The table lists the Poisson's ratio and elastic constant C12 of 6 crystals that contain nitrogen, calculated with PET-OMat-S in UPET.

| crystal | structure | Poisson's ratio | C12 (GPa) |
|---|---|---|---|
| VRuN2 | P4/mmm | 0.39 | 284.9 |
| Si3Ge3N8 | R3 | 0.26 | 132.8 |
| SmTi2AlN | P4/mmm | 0.28 | 117.8 |
| Zr2HfCN2 | P3m1 | 0.24 | 129.3 |
| YNbN2 | P6_3/mmc | 0.21 | 112.9 |
| Ta3Cr3N4 | P4mm | 0.29 | 249.3 |

- YNbN2 sits at the bottom in elastic constant C12 with 112.9 GPa. VRuN2 sits at the top with 284.9 GPa.
- Where the Poisson's ratio is higher, the elastic constant C12 is usually higher too.
- Compare SmTi2AlN and Si3Ge3N8: Poisson's ratio 0.28 against 0.26, elastic constant C12 117.8 GPa against 132.8 GPa. Despite the higher Poisson's ratio, SmTi2AlN has the lower elastic constant C12.